Crystals of space group Im-3m and their calculated density and volume per atom

The density and volume per atom of 10 crystals of space group Im-3m, calculated at the MACE-MPA-0 level with MACE, are listed in the table. Mean atomic masses were obtained from the formulae rather than from the calculations.

\begin{tabular}{lrrr}
\hline
crystal & density (g/cm³) & mean atomic mass (u) & volume per atom (Å³) \\
\hline
MnGa4 & 6.19 & 67 & 17.901 \\
La3LuAl4O12 & 6.86 & 45 & 10.794 \\
TiNb3Al12 & 4.28 & 41 & 15.785 \\
Mg4Ag3Au & 7.00 & 77 & 18.306 \\
Ti3AlRh4 & 8.30 & 73 & 14.564 \\
Fe7W & 9.84 & 72 & 12.121 \\
Ti4Al6Co7 & 5.56 & 45 & 13.455 \\
Cs4CdPb3Br12 & 4.43 & 111 & 41.644 \\
Mn3AlCo4 & 7.53 & 53 & 11.787 \\
Ca3Ag8 & 6.41 & 89 & 23.169 \\
\hline
\end{tabular}

Among the crystals listed, Cs4CdPb3Br12 exhibits the largest volume per atom, at 41.644 Å³, while La3LuAl4O12 exhibits the smallest, at 10.794 Å³. In most cases, the volume per atom is larger where the mean atomic mass is higher. One counterexample is found in Fe7W, whose mean atomic mass is higher than that of TiNb3Al12 (72 u against 41 u) while its volume per atom is smaller (12.121 Å³ against 15.785 Å³). A mean volume per atom of 13.277 Å³ is found for the 5 crystals that contain aluminium, and of 22.628 Å³ for the others.